Crystals that contain tellurium: density and volume per atom

In this exercise we work with 15 crystals that contain tellurium, whose density and volume per atom were computed at the PBEsol level in GPAW. The mean atomic mass is not a calculated result: it follows directly from the formula.

\begin{tabular}{lrrr}
\hline
crystal & density (g/cm³) & mean atomic mass (u) & volume per atom (Å³) \\
\hline
ZrSnTe4 (I-4) & 5.6 & 120.06 & 35.686 \\
Cd3Hg3Te5Se (Cm) & 6.9 & 138.00 & 33.262 \\
Zn2CdHg3Te6 (Cm) & 7.0 & 134.21 & 31.998 \\
CdHg2Te2S (Imm2) & 7.1 & 133.47 & 31.070 \\
Li3TlTe3 (Pm-3m) & 4.9 & 86.86 & 29.677 \\
Zn2Hg4Te3Se3 (Pm) & 7.3 & 129.40 & 29.282 \\
SnPbTeS (P2\_1/m) & 7.2 & 121.39 & 28.055 \\
SrLi2Ta2Te7 (I4/mmm) & 6.9 & 113.05 & 27.174 \\
ZnHgTeS (P3m1) & 6.7 & 106.41 & 26.554 \\
Zn3Te2Se (Imm2) & 5.7 & 88.39 & 25.885 \\
ZnTe (P6\_222) & 6.4 & 96.49 & 25.002 \\
Sc2GeTe2SeS (Imm2) & 5.0 & 75.54 & 24.856 \\
Na2Li2TeSe3 (P3m1) & 3.8 & 53.05 & 23.249 \\
Cu3SbTe2S2 (C2) & 5.8 & 78.96 & 22.803 \\
Zn4TeO3 (P-43m) & 6.1 & 54.64 & 14.948 \\
\hline
\end{tabular}

- Mean atomic mass and volume per atom tend to move together here, a higher mean atomic mass mostly coming with a larger volume per atom.
- Against the tendency, CdHg2Te2S combines a higher mean atomic mass than ZrSnTe4 (133.47 u against 120.06 u) with a volume per atom that is smaller (31.070 Å³ against 35.686 Å³).
- The volume per atom ranges from 14.948 Å³ for Zn4TeO3 up to 35.686 Å³ for ZrSnTe4.
- Averaged over the 3 crystals that contain cadmium, the volume per atom comes to 32.110 Å³, compared with 26.098 Å³ for the rest.